Here we look at 18 point defects in crystals that contain selenium. For each of them the table gives the distance to the site's neighbours and change in volume per atom, calculated with PBEsol in Quantum ESPRESSO 7.5.

| crystal | crystal structure | defect | mean distance to neighbours (Å) | change in volume (%) |
|---|---|---|---|---|
| Li2H2SeO5 | P2_1 | 12.5% Hg | 2.581 | 2.22 |
| Pb4Se3S | P4/mmm | 6.25% Au | 2.929 | −1.48 |
| Cd8SeS7 | Cmmm | Sb-doped, cell of 32 atoms | 2.856 | 2.19 |
| La2SeO2 | P-3m1 | S-doped, cell of 30 atoms | 3.058 | −0.74 |
| Cd2TeSe | R3m | Hg-doped, cell of 28 atoms | 2.752 | 0.20 |
| Sn3Te2Se | P-3m1 | P-doped, cell of 24 atoms | 2.854 | −1.79 |
| SrMgSe2 | R-3m | Ag-doped, −1.5% biaxial strain in the (0001) plane, cell of 28 atoms | 2.891 | −1.05 |
| RbKSe3 | P1 | As-doped, cell of 30 atoms | 2.408 | 1.30 |
| Cu4Te3Se | P-6m2 | P-doped, cell of 32 atoms | 2.464 | −2.15 |
| Cu2SeS | P3m1 | 11.1% Sb | 2.531 | 1.02 |
| Mg2Zn2Se3S | P3m1 | P-doped, cell of 32 atoms | 2.438 | 0.42 |
| ZnIn2Se4 | I-4 | Hg-doped, cell of 35 atoms | 2.644 | −0.72 |
| ZnCu2GeSe2S2 | Pmn2_1 | 12.5% I | 2.672 | 3.72 |
| Hg8Te7Se | Pmm2 | 12.5% Al | 2.696 | −0.55 |
| InCuSe2 | I-42d | Zn-doped, cell of 32 atoms | 2.460 | −1.81 |
| CdPb3Te2Se2 | R3m | 12.5% Sb | 3.084 | 0.35 |
| Ca2TeSe | R3m | 14.3% Br | 3.035 | 0.49 |
| Cd4Te3Se | R3m | 6.25% V | 2.659 | −0.76 |

Of all the crystals listed, CdPb3Te2Se2 with 12.5% Sb has the largest distance to the site's neighbours, at 3.084 Å. The smallest distance to the site's neighbours belongs to As-doped RbKSe3, at 2.408 Å. The change in volume per atom and the distance to the site's neighbours seem to vary independently of each other in this table. Among the crystals, 4 contain copper. Their mean distance to the site's neighbours is 2.532 Å, against 2.777 Å for the other crystals.